# Calculated change in volume per atom and substitution energy of tin-doped crystals that contain oxygen

The table lists the change in volume per atom and substitution energy of 13 tin-doped crystals that contain oxygen. All values were calculated with r2SCAN in the unnamed code.

\begin{tabular}{lrrrr}
\hline
crystal & crystal structure & defect & change in volume (\%) & substitution energy (eV) \\
\hline
LaInCu2O4 & C2/m & Sn-doped, cell of 32 atoms & -1.4 & 1.169 \\
PbO2 & Pa-3 & Sn-doped, cell of 48 atoms & -1.0 & -2.419 \\
Y2AgAuO4 & P-6m2 & Sn-doped, cell of 32 atoms & -0.9 & 6.699 \\
KNbO3 & Amm2 & Sn-doped, cell of 40 atoms & 0.0 & 6.175 \\
ZrO2 & P2\_1/c & Sn-doped, cell of 24 atoms & 0.2 & 6.160 \\
Sr2Ti2Sb2OF2 & I4/mmm & Sn-doped, cell of 36 atoms & 0.3 & 1.049 \\
Y2O3 & C2/m & Sn-doped, cell of 30 atoms & 0.5 & 6.878 \\
In2O3 & R-3c & Sn-doped, cell of 40 atoms & 0.6 & 0.692 \\
MgSiO3 & R-3 & Sn-doped, cell of 70 atoms & 2.7 & 7.216 \\
Nb2O5 & Pbam & Sn-doped, cell of 28 atoms & 2.9 & 6.476 \\
YGaO3 & Pnma & Sn-doped, cell of 40 atoms & 3.5 & 3.645 \\
MnO2 & rutile & Sn-doped, cell of 24 atoms & 4.1 & 1.202 \\
LiNbO3 & R3c & Sn-doped, cell of 40 atoms & 4.9 & 5.100 \\
\hline
\end{tabular}

The highest substitution energy in the table belongs to Sn-doped MgSiO3, with 7.216 eV. The lowest belongs to Sn-doped PbO2, with −2.419 eV. Sorting the crystals by change in volume per atom does not put them in any clear order of substitution energy. Each defect is neutral. Its energy counts exchanged atoms against the pure elements.